Crystals that contain manganese, with volume per atom, density and maximum atomic spin moment

Given below are volume per atom, density and maximum atomic spin moment of 10 crystals that contain manganese, as calculated with SCAN using VASP. The mean atomic mass column is fixed by composition and is not a result of the calculations.

```
crystal    structure  mean atomic mass (u)  volume per atom (Å³)  density (g/cm³)  max. spin moment of an atom (μB)
MnIr          P4/mmm                123.58                 12.91           15.891                             2.979
KMnSb         P4/nmm                 71.93                 29.12            4.101                             4.194
MnIr3       P6_3/mmc                157.90                 13.26           19.769                             3.024
MnFeNi9Pd       P4mm                 62.12                 11.07            9.320                             3.617
MnCoNi6         R-3m                 58.25                 10.90            8.878                             3.652
MnPd       CsCl type                 80.68                 14.96            8.957                             4.142
MnFe2Si      Heusler                 48.68                 10.53            7.676                             2.825
MnAu4           I4/m                168.56                 16.55           16.917                             4.185
MnNi       CsCl type                 56.82                 12.28            7.680                             3.823
MnFeNi9Pt       P4mm                 69.51                 11.10           10.399                             3.657
```

A tendency is seen: as the mean atomic mass rises, the density mostly rises with it. Compare KMnSb (mean atomic mass 71.93 u, density 4.101 g/cm³) with MnCoNi6 (mean atomic mass 58.25 u, density 8.878 g/cm³). KMnSb has the higher mean atomic mass, yet the lower density. KMnSb is less dense than MnCoNi6, although its atoms are heavier. This is explained by the room they take up: the volume per atom is 29.12 Å³ for KMnSb against 10.90 Å³ for MnCoNi6. Density is mean atomic mass divided by volume per atom. Of all entries, MnIr3 has the highest density (19.769 g/cm³) and KMnSb the lowest (4.101 g/cm³).